## Table of transverse speed of sound, longitudinal speed of sound, Poisson's ratio and band gap for crystals of four elements

We calculate the transverse speed of sound, longitudinal speed of sound, Poisson's ratio and band gap of 9 crystals of four elements. We use HSE12s and run the calculations in the unnamed code. The table below shows the results.

```json
[
  {"crystal": "Al4Co2RhRu", "structure": "I4/mmm", "transverse speed of sound (km/s)": 4.49, "longitudinal speed of sound (km/s)": 7.5, "Poisson's ratio": 0.2177, "band gap (eV)": 0.00},
  {"crystal": "LiCoIrSi", "structure": "F-43m", "transverse speed of sound (km/s)": 3.59, "longitudinal speed of sound (km/s)": 6.1, "Poisson's ratio": 0.2397, "band gap (eV)": 0.00},
  {"crystal": "Al4Co2AgRu", "structure": "I4/mmm", "transverse speed of sound (km/s)": 3.97, "longitudinal speed of sound (km/s)": 6.8, "Poisson's ratio": 0.2444, "band gap (eV)": 0.00},
  {"crystal": "Ga2Cu2Te3S", "structure": "C2", "transverse speed of sound (km/s)": 2.27, "longitudinal speed of sound (km/s)": 4.1, "Poisson's ratio": 0.2798, "band gap (eV)": 1.65},
  {"crystal": "GaCuTeS", "structure": "Cc", "transverse speed of sound (km/s)": 2.43, "longitudinal speed of sound (km/s)": 4.4, "Poisson's ratio": 0.2832, "band gap (eV)": 1.87},
  {"crystal": "Ga2Cu2TeS3", "structure": "C2", "transverse speed of sound (km/s)": 2.62, "longitudinal speed of sound (km/s)": 4.8, "Poisson's ratio": 0.2882, "band gap (eV)": 2.08},
  {"crystal": "YScAg2S4", "structure": "Cmm2", "transverse speed of sound (km/s)": 2.71, "longitudinal speed of sound (km/s)": 5.0, "Poisson's ratio": 0.2904, "band gap (eV)": 2.02},
  {"crystal": "AlGaCu2O4", "structure": "R-3m", "transverse speed of sound (km/s)": 3.56, "longitudinal speed of sound (km/s)": 7.0, "Poisson's ratio": 0.3247, "band gap (eV)": 3.26},
  {"crystal": "AlGaAu2O4", "structure": "R-3m", "transverse speed of sound (km/s)": 2.70, "longitudinal speed of sound (km/s)": 5.4, "Poisson's ratio": 0.3318, "band gap (eV)": 1.59}
]
```

Al4Co2RhRu has the highest longitudinal speed of sound in the table, at 7.5 km/s. Ga2Cu2Te3S has the lowest, at 4.1 km/s. The transverse speed of sound and the longitudinal speed of sound tend to rise together. A higher transverse speed of sound usually goes with a higher longitudinal speed of sound. AlGaCu2O4 has a transverse speed of sound of 3.56 km/s and a longitudinal speed of sound of 7.0 km/s. LiCoIrSi has a higher transverse speed of sound, 3.59 km/s. Its longitudinal speed of sound, 6.1 km/s, is nonetheless lower. This pair goes against the trend. The 4 crystals that contain sulfur have a mean longitudinal speed of sound of 4.6 km/s. The others have a mean of 6.6 km/s.